For 7 films with (001) faces, the electron affinity, ionisation energy and minimum direct gap were calculated with PW91 using SIESTA. The results are collected in the following table. All calculations used structures that had previously been relaxed with PBE.

| crystal | crystal structure | film | electron affinity (eV) | ionisation energy (eV) | minimum direct gap (eV) |
|---|---|---|---|---|---|
| ScN(001) | rock salt | 6.8 Å | 3.088 | 3.3 | 0.2 |
| Nb3N5(001) | Cmcm | 10.3 Å | 3.761 | 4.6 | 1.0 |
| Ta3N5(001) | Cmcm | 10.3 Å | 3.571 | 4.7 | 1.3 |
| ZnP2O6(001) | C2/c | 9.5 Å | 4.650 | 7.1 | 2.5 |
| AgReO4(001) | I4_1/a | 11.6 Å | 4.971 | 7.4 | 2.5 |
| ZnWO4(001) | P2/c | 10.0 Å | 4.384 | 7.6 | 3.4 |
| LiAlO2(001) | P4_12_12 | 9.4 Å | 2.592 | 6.4 | 3.8 |

Ordering the crystals by minimum direct gap shows that the ionisation energy mostly follows. Those with a larger minimum direct gap usually have a higher ionisation energy. A counterexample is provided by LiAlO2(001) and AgReO4(001). The former has the larger minimum direct gap, 3.8 eV as opposed to 2.5 eV, but the lower ionisation energy, 6.4 eV as opposed to 7.4 eV.

The largest minimum direct gap in the table belongs to LiAlO2(001) (3.8 eV), whereas the smallest minimum direct gap is found for ScN(001) (0.2 eV). Averaged over the 4 crystals that contain oxygen, the minimum direct gap is 3.0 eV. The average for the other crystals is 0.8 eV.